Point defects in crystals that contain silicon: maximum atomic spin moment, defect formation energy and outward shift of the neighbours from calculation

For each of 13 point defects in crystals that contain silicon, the following table gives the maximum atomic spin moment, defect formation energy and outward shift of the neighbours as calculated with PBE in VASP 6.6.1.

| crystal | crystal structure | defect | max. spin moment of an atom (μB) | defect formation energy (eV) | mean outward shift of neighbours (Å) |
|---|---|---|---|---|---|
| Co2SiO4 | spinel | Si vacancy, cell of 27 atoms | 2.512 | 5.39 | 0.4 |
| SiC | P6_3mc | Si vacancy (site 1 of 2), +1.2% biaxial strain in the (0001) plane, cell of 31 atoms | 0.000 | 6.83 | 0.2 |
| SiO2 | P2_13 | Si vacancy (site 1 of 2), cell of 23 atoms | 0.711 | 16.02 | 0.1 |
| MgSiO3 | R32 | Mg vacancy, cell of 39 atoms | 0.307 | 7.57 | 0.1 |
| Mg2TiSiO6 | R3 | Mg-on-Ti antisite, cell of 40 atoms | 0.206 | 6.21 | 0.1 |
| VInSi2O8 | I-4m2 | V-on-Si antisite (site 1 of 2), cell of 36 atoms | 0.440 | 0.12 | 0.1 |
| VCoSi | half-Heusler | V-on-Co antisite, cell of 24 atoms | 1.051 | 4.15 | 0.0 |
| SiGe5N8 | I-4 | Ge vacancy (site 1 of 2), cell of 27 atoms | 0.487 | 7.58 | 0.0 |
| V6Ni16Si7 | Fm-3m | Ni-on-Si antisite (site 2 of 2), cell of 29 atoms | 0.777 | 2.62 | 0.0 |
| Si3Ge3N8 | R3 | N vacancy (next to 3 Si), cell of 27 atoms | 0.096 | 5.08 | 0.0 |
| HfTi2Si3C6 | P31m | Ti vacancy, cell of 35 atoms | 0.226 | 7.31 | 0.0 |
| SiGe7 | P3m1 | Si vacancy, cell of 31 atoms | 0.000 | 2.18 | 0.0 |
| SiGeO4 | P2_1 | Si vacancy, cell of 23 atoms | 0.777 | 15.10 | -0.2 |

Comparing the maximum atomic spin moment with the defect formation energy across the table reveals no systematic trend. In these calculations the defects carry no charge, and the energies are referenced to the pure elements, with which atoms are exchanged.